Computed mean nearest-neighbour distance and density for crystals of the CsCl type that contain beryllium

The table below lists the mean nearest-neighbour distance and density of 6 crystals of the CsCl type that contain beryllium, all calculated with r2SCAN in VASP.

```
crystal  mean nearest-neighbour distance (Å)  density (g/cm³)
BeCo                                   2.229            6.621
TiBe                                   2.536            3.758
BePd                                   2.438            8.595
LaBe                                   3.129            5.207
BeNi                                   2.242            6.476
BeAu                                   2.551           13.387
```

Of all entries, LaBe has the largest mean nearest-neighbour distance at 3.129 Å, and BeCo has the smallest mean nearest-neighbour distance at 2.229 Å. There is no obvious link between density and mean nearest-neighbour distance among these crystals.